# Table of minimum direct gaps for crystals that contain lanthanum

We calculate the minimum direct gaps of 7 crystals that contain lanthanum with G0W0@HSE06, using VASP 6.6.1, and collect the results in the table below. A separate HSE06 relaxation fixed the crystal structures before this step. The column with the mean atomic mass follows from the formula and does not depend on the calculations.

```
crystal    structure  mean atomic mass (u)  minimum direct gap (eV)
La2MgSiO6        R-3                  42.6                     6.24
La2MgGeO6        R-3                  47.1                     6.85
LaY2Sc3O9         Cm                  39.7                     5.66
LaY2Al3O9         Cm                  36.1                     4.42
La2MgHfO6        R-3                  57.7                     7.05
La2MgTiO6        R-3                  44.6                     5.83
La2ScAlO6       C2/m                  44.6                     5.95
```

- La2MgHfO6 has the largest minimum direct gap in the table, 7.05 eV, and LaY2Al3O9 has the smallest, 4.42 eV.
- As the mean atomic mass rises, the minimum direct gap tends to rise too.
- Compare La2MgTiO6 and La2MgSiO6: the mean atomic mass is 44.6 u for La2MgTiO6 and 42.6 u for La2MgSiO6, while the minimum direct gap is 5.83 eV and 6.24 eV. So La2MgTiO6 has the higher mean atomic mass but a smaller minimum direct gap.
- The 4 crystals that contain magnesium have a mean minimum direct gap of 6.49 eV. The others average 5.34 eV.